# Table of band gaps for crystals that contain hafnium

The following table holds the band gaps of 10 crystals that contain hafnium. The values come from calculations in VASP with LDA. The structures used here come from a prior relaxation with PBE. The calculations do not determine the mean atomic mass, which the formula gives.

```json
[
  {"crystal": "HfTa2SiC2", "structure": "P3m1", "mean atomic mass (u)": 98.7, "band gap (eV)": 0.000},
  {"crystal": "ZrHfO4", "structure": "Pmmn", "mean atomic mass (u)": 55.6, "band gap (eV)": 4.092},
  {"crystal": "HfWO4", "structure": "Cmmm", "mean atomic mass (u)": 71.1, "band gap (eV)": 0.000},
  {"crystal": "HfPtSi2", "structure": "Pmc2_1", "mean atomic mass (u)": 107.4, "band gap (eV)": 0.000},
  {"crystal": "HfO2", "structure": "Pbca", "mean atomic mass (u)": 70.2, "band gap (eV)": 3.784},
  {"crystal": "HfMoO5", "structure": "I4mm", "mean atomic mass (u)": 50.6, "band gap (eV)": 0.875},
  {"crystal": "HfMoCN", "structure": "P-3m1", "mean atomic mass (u)": 75.1, "band gap (eV)": 0.000},
  {"crystal": "Zr3HfSe8", "structure": "P-42m", "mean atomic mass (u)": 90.3, "band gap (eV)": 0.371},
  {"crystal": "HfMoCN", "structure": "P3m1", "mean atomic mass (u)": 75.1, "band gap (eV)": 0.000},
  {"crystal": "SrHf2PbO6", "structure": "P4/mmm", "mean atomic mass (u)": 74.8, "band gap (eV)": 3.004}
]
```

The mean band gap is 2.351 eV among the 5 crystals that contain oxygen and 0.074 eV among the others. Ordering the crystals by band gap shows that the mean atomic mass is generally lower where the band gap is larger. Zr3HfSe8 and HfWO4 depart from this tendency. The band gap of Zr3HfSe8 is larger (0.371 eV against 0.000 eV), but its mean atomic mass is higher (90.3 u against 71.1 u). Not all of these crystals are necessarily possible to make. Calculations of this type cannot decide that, and some exist only on paper.